**Calculated static permittivity, minimum direct gap and refractive index of crystals of three elements**

Values of static permittivity, minimum direct gap and refractive index were computed with PBE in VASP for 13 crystals of three elements. They are listed below.

```
crystal         structure  static relative permittivity  minimum direct gap (eV)  long-wavelength refractive index
KHF2               I4/mcm                          6.54                     6.95                              1.37
CsMgF3   cubic perovskite                          8.12                     6.70                              1.55
Mg2SiO4            spinel                          8.09                     4.78                              1.74
SrCN2                R-3m                          8.09                     4.17                              1.77
CaSb2O6             P-31m                          9.81                     3.01                              1.89
Na3IO               Pm-3m                          8.28                     1.98                              1.92
MgV2O6               C2/m                         12.15                     2.59                              2.01
ZrHfO4               Pban                        158.93                     4.35                              2.29
ScAgO2           P6_3/mmc                         13.84                     2.59                              2.42
ZrTiO4                 Pc                         28.97                     2.88                              2.47
NaRhO2               R-3m                         10.70                     1.33                              2.60
Al4GaP5               R3m                         10.88                     2.09                              2.93
LiBC             P6_3/mmc                         17.10                     1.36                              3.42
```

With 6.95 eV, KHF2 has the largest minimum direct gap in the table, while NaRhO2 has the smallest, 1.33 eV. There is a tendency for the minimum direct gap to be smaller in crystals whose refractive index is higher. This does not hold for ZrTiO4 and Na3IO: ZrTiO4 has the higher refractive index of the two, 2.47 compared with 1.92, while its minimum direct gap of 2.88 eV is larger than the 1.98 eV of Na3IO. The mean minimum direct gap is 4.69 eV for the 3 crystals that contain magnesium and 3.07 eV for all other crystals in the table.